The table holds calculated bulk moduli of 17 crystals that contain silicon. Method: LDA. Program: the unnamed code. The mean atomic mass comes from the formula, not from the calculations.

| crystal | structure | mean atomic mass (u) | bulk modulus (GPa) |
|---|---|---|---|
| ZrSiS | P4/nmm | 50.5 | 148 |
| ZrSiTe | P4/nmm | 82.3 | 61 |
| YSi2 | AlB2 type | 48.4 | 95 |
| Nb3Si | Pm-3n | 76.7 | 204 |
| SiOs | Pm-3m | 109.2 | 323 |
| ZrSiO | P4/nmm | 45.1 | 197 |
| Co3Si | P6_3/mmc | 51.2 | 293 |
| SiO2 | Fd-3m | 20.0 | 157 |
| SiO2 | I-42d | 20.0 | 20 |
| GdSi | Pnma | 92.7 | 94 |
| AlSiCN | P3m1 | 20.3 | 218 |
| SiNi | Pnma | 43.4 | 194 |
| TiSi | Cmmm | 38.0 | 147 |
| NiSi | P2_13 | 43.4 | 213 |
| SiSe2 | Ibam | 62.0 | 13 |
| Zr2Si | I4/mcm | 70.2 | 139 |
| NiSi2 | fluorite | 38.3 | 167 |

Sorting by bulk modulus gives no clear order in the mean atomic mass. The bulk modulus is highest for SiOs (323 GPa) and lowest for SiSe2 (13 GPa).